### Computed mean nearest-neighbour distance and band gap of selected crystals that contain zirconium

Calculated values of mean nearest-neighbour distance and band gap for 8 crystals that contain zirconium follow. Method: PBE. Program: VASP 6.6.1.

\begin{tabular}{lrrr}
\hline
crystal & structure & mean nearest-neighbour distance (Å) & band gap (eV) \\
\hline
ZrHfTi2O8 & P422 & 1.93 & 2.896 \\
ZrHf2SiO8 & P-4m2 & 1.99 & 1.713 \\
BaCaZr2O6 & P4mm & 2.18 & 2.960 \\
ZrHf2CrC4 & C2/m & 2.23 & 0.000 \\
Zr2NbCN2 & I4mm & 2.25 & 0.000 \\
Sr2Zr2S3O3 & Pmmm & 2.42 & 0.954 \\
Zr4CoNi3Si4 & Pm & 2.48 & 0.000 \\
Zr5CuPb3 & P6\_3/mcm & 2.87 & 0.000 \\
\hline
\end{tabular}

- Averaged over the 4 crystals that contain oxygen, the band gap is 2.131 eV. Averaged over the others, it is 0.000 eV.
- Where the band gap is larger, the mean nearest-neighbour distance is usually smaller.
- Compare Sr2Zr2S3O3 and ZrHf2CrC4: band gap 0.954 eV against 0.000 eV, mean nearest-neighbour distance 2.42 Å against 2.23 Å. Despite the larger band gap, Sr2Zr2S3O3 has the larger mean nearest-neighbour distance.

Band gaps calculated with PBE are usually smaller than measured ones.